### Calculated ionisation energy, electron affinity and band gap of films that contain sulfur

This table collects the ionisation energy, electron affinity and band gap of 16 films that contain sulfur. Each value was calculated in SIESTA with LDA. Before these calculations, all structures were relaxed with PBE.

\begin{tabular}{lrrrrr}
\hline
crystal & crystal structure & film & ionisation energy (eV) & electron affinity (eV) & band gap (eV) \\
\hline
MgZn4S5(11-20) & R3m & 5.8 Å & 6.200 & 3.3 & 2.9 \\
Mg3Se2S(11-20) & P3m1 & 8.3 Å & 6.373 & 3.6 & 2.8 \\
Zn4SeS3(010) & Cm & 5.9 Å & 6.216 & 3.7 & 2.5 \\
Zn4CdS5(100) & I-4m2 & 5.9 Å & 6.066 & 3.9 & 2.1 \\
Li3PSe2S2(100) & P-42\_1m & 9.2 Å & 5.909 & 3.9 & 2.1 \\
ZrSO(001) & P2\_13 & 8.6 Å & 5.140 & 3.2 & 1.9 \\
Ag2S(100) & Cmcm & 9.2 Å & 5.985 & 4.1 & 1.9 \\
K2TaAgS4(010) & Fddd & 10.1 Å & 5.146 & 3.5 & 1.6 \\
CdHgS2(11-20) & P3m1 & 8.4 Å & 6.148 & 4.7 & 1.5 \\
Zn3Cd3TeSe3S2(10-10) & P31m & 18.9 Å & 5.728 & 4.5 & 1.3 \\
CuBS2(110) & I-42d & 5.3 Å & 5.772 & 4.6 & 1.2 \\
NaS(11-20) & P6\_3/mmc & 6.8 Å & 4.026 & 2.9 & 1.1 \\
Y4CdAs4S(11-20) & R3m & 6.8 Å & 4.131 & 3.4 & 0.7 \\
SnPbSeS(11-20) & R3m & 10.7 Å & 4.604 & 4.0 & 0.6 \\
Pb6Te2SeS3(110) & P2/m & 11.5 Å & 4.777 & 4.3 & 0.4 \\
OsS2(001) & Pa-3 & 11.3 Å & 5.208 & 4.9 & 0.3 \\
\hline
\end{tabular}

Of all entries, MgZn4S5(11-20) shows the largest band gap and OsS2(001) the smallest, with values of 2.9 eV and 0.3 eV. A crystal with a higher ionisation energy usually also has a larger band gap, with some exceptions. One counterexample is CuBS2(110), whose ionisation energy of 5.772 eV is higher than that of ZrSO(001) (5.140 eV). Its band gap of 1.2 eV is nevertheless smaller than the 1.9 eV found for ZrSO(001). With an ionisation energy of 5.146 eV for K2TaAgS4(010) and 5.208 eV for OsS2(001), the two crystals are almost equal in this respect. Their band gap, however, is 1.6 eV and 0.3 eV.